# Mean nearest-neighbour distance and surface energy in a set of films that contain oxygen

Calculations with SevenNet-0, performed in SevenNet, provide the mean nearest-neighbour distance and surface energy of the 7 films that contain oxygen tabulated below.

```
crystal       crystal structure    film  mean nearest-neighbour distance (Å)  surface energy (J/m²)
Li2SiO3(110)             Cmc2_1   9.3 Å                                 1.71                    0.9
Al2O3(001)                 C2/m   5.5 Å                                 1.76                    0.9
ZrTiO4(001)                P2/c  10.2 Å                                 1.95                    0.9
ZrO2(100)                Pca2_1   7.9 Å                                 2.04                    1.0
Mg3CdO4(010)               C2/m   7.7 Å                                 2.08                    1.7
SrHfO3(100)              I4/mcm  11.4 Å                                 2.13                    1.2
CdO(001)              rock salt  11.8 Å                                 2.38                    0.5
```

For the crystals considered here, the mean nearest-neighbour distance and the surface energy vary largely independently of each other. The crystals Mg3CdO4(010) and CdO(001) mark the two ends of the range in surface energy, with 1.7 J/m² and 0.5 J/m², respectively.